For 8 films with (11-20) faces the calculated net spin moment per atom and surface energy are given below. The calculations used PBE and were run in GPAW 26.7.0.

```
crystal         crystal structure   film  net moment per atom (μB)  surface energy (J/m²)
NiPt(11-20)                  R-3m  9.5 Å                       0.6                  1.982
MnAlNi(11-20)            P6_3/mmc  6.2 Å                       1.2                  1.900
AlCoCu(11-20)                P3m1  4.0 Å                       0.5                  1.779
MnNiGe(11-20)            P6_3/mmc  8.2 Å                       1.1                  1.412
TaFeN2(11-20)               P-6m2  8.8 Å                       0.6                  1.401
NaCrSe2(11-20)               R-3m  7.6 Å                       0.8                  0.612
MnCrTe2(11-20)              P-3m1  8.4 Å                       1.9                  0.483
KTiS2(11-20)                 R-3m  3.7 Å                       0.2                  0.161
```

Across these crystals, the surface energy does not follow the net spin moment per atom in any obvious way. The highest surface energy in the table belongs to NiPt(11-20) (1.982 J/m²), the lowest to KTiS2(11-20) (0.161 J/m²).